### Bulk modulus, shear modulus and density computed for a set of crystals that contain lanthanum

For 10 crystals that contain lanthanum, the bulk modulus, shear modulus and density were calculated with MACE-MPA-0+D3(BJ) using MACE 0.3.16, and the results are given below.

```
crystal,bulk modulus (GPa),shear modulus (GPa),density (g/cm³)
La2I3Cl3 (Amm2),25,14.56,5.0
LaYGeI2 (R3m),33,15.35,5.4
La2SnPbO6 (R-3),83,36.59,7.2
KLaAu4O8 (I-4),90,35.40,9.1
LaIn2AsO6 (P-3m1),119,41.47,6.1
BaLaGaO4 (I4mm),132,58.85,6.8
La2MnCdO6 (R-3),141,22.89,6.9
La2ScInO6 (P2_1/c),157,69.92,6.5
KLaSn2O6 (P4/mmm),158,85.72,6.3
LaSc4InN6 (C2/m),173,106.94,5.7
```

The calculated shear modulus was highest for LaSc4InN6 (106.94 GPa) and lowest for La2I3Cl3 (14.56 GPa). As a tendency, the bulk modulus was higher for crystals with a higher shear modulus. La2SnPbO6 and La2MnCdO6 did not follow this tendency. La2SnPbO6 had the higher shear modulus of the two (36.59 GPa against 22.89 GPa), but its bulk modulus of 83 GPa was lower than the 141 GPa of La2MnCdO6.